### Crystals that contain gallium and their calculated minimum direct gaps

We calculated the minimum direct gaps of 10 crystals that contain gallium with r2SCAN+rVV10, using VASP 6.6.1, and the results are collected in the following table. Structural relaxation had been carried out beforehand using r2SCAN+D3(BJ). Unlike the other columns, the mean atomic mass is determined by the formula alone and is not a result of the calculations.

| crystal | structure | minimum direct gap (eV) | mean atomic mass (u) |
|---|---|---|---|
| GaB7N8 | Imm2 | 2.172 | 16.09 |
| GaB3N4 | Imm2 | 2.548 | 19.77 |
| GaB3As2N2 | Imm2 | 1.327 | 35.00 |
| Ga2Ge4O11 | P-1 | 2.583 | 35.64 |
| GaInS3 | Cmc2_1 | 2.403 | 56.14 |
| Ga4Se3S | Cm | 1.563 | 68.48 |
| Ga7InSe8 | P3m1 | 1.226 | 77.17 |
| Ga5InSe6 | Cm | 1.228 | 78.11 |
| Ga3In3TeSe5 | Cm | 0.949 | 89.67 |
| GaInTeSe | P6_3mc | 0.367 | 97.78 |

The minimum direct gap tends to be smaller where the mean atomic mass is higher, although the trend is not strict. One departure from the trend involves Ga2Ge4O11 and GaB7N8: Ga2Ge4O11 has the higher mean atomic mass of the two (35.64 u versus 16.09 u) but the larger minimum direct gap (2.583 eV versus 2.172 eV). Separating the 5 crystals that contain selenium from the others gives mean values of the minimum direct gap of 1.067 eV and 2.207 eV, respectively. Among the crystals considered, Ga2Ge4O11 has the largest minimum direct gap (2.583 eV) and GaInTeSe the smallest (0.367 eV).